## Lithium interstitials: defect formation energy and maximum shift of a host atom

The table lists the defect formation energy and maximum shift of a host atom of 13 lithium interstitials. All values were calculated with MACE-MPA-0 in MACE 0.3.16.

```
crystal    crystal structure                             defect  defect formation energy (eV)  max. shift of a host atom (Å)
ZnCdO2                  P3m1  Li interstitial, cell of 37 atoms                         -1.38                           0.17
In2O3                   Ia-3  Li interstitial, cell of 41 atoms                         -0.89                           0.16
Ga2O3                   R-3c  Li interstitial, cell of 41 atoms                         -0.89                           0.28
LaCl3                 P6_3/m  Li interstitial, cell of 25 atoms                         -0.85                           0.15
SiO2                  P3_221  Li interstitial, cell of 28 atoms                         -0.75                           0.20
CuO                 P4_2/mmc  Li interstitial, cell of 33 atoms                         -0.63                           0.22
ZnO                 P4_2/mnm  Li interstitial, cell of 33 atoms                         -0.59                           0.32
MgO2                    Pa-3  Li interstitial, cell of 25 atoms                         -0.59                           0.30
Al3InO6                   R3  Li interstitial, cell of 41 atoms                          0.06                           0.24
CsYO2               P6_3/mmc  Li interstitial, cell of 33 atoms                          0.42                           0.57
SrTiO3                  P4mm  Li interstitial, cell of 41 atoms                          0.50                           0.42
Al2O3                   R-3c  Li interstitial, cell of 41 atoms                          1.37                           0.23
Al4GaCuO8              F-43m  Li interstitial, cell of 29 atoms                          1.47                           1.20
```

The smallest maximum shift of a host atom belongs to the Li interstitial in LaCl3 (0.15 Å). The largest belongs to the Li interstitial in Al4GaCuO8 (1.20 Å). The defect formation energy tends to follow the maximum shift of a host atom. When the maximum shift of a host atom is larger, the defect formation energy is mostly higher. An exception is the Li interstitial in ZnO. Its maximum shift of a host atom of 0.32 Å is larger than the 0.23 Å of the Li interstitial in Al2O3. Its defect formation energy of -0.59 eV is lower than the 1.37 eV of the Li interstitial in Al2O3. A mean maximum shift of a host atom of 0.56 Å holds for the 3 crystals that contain aluminium. The other crystals have a mean maximum shift of a host atom of 0.28 Å.

The defects are neutral. Their energies are for atoms exchanged with the pure elements.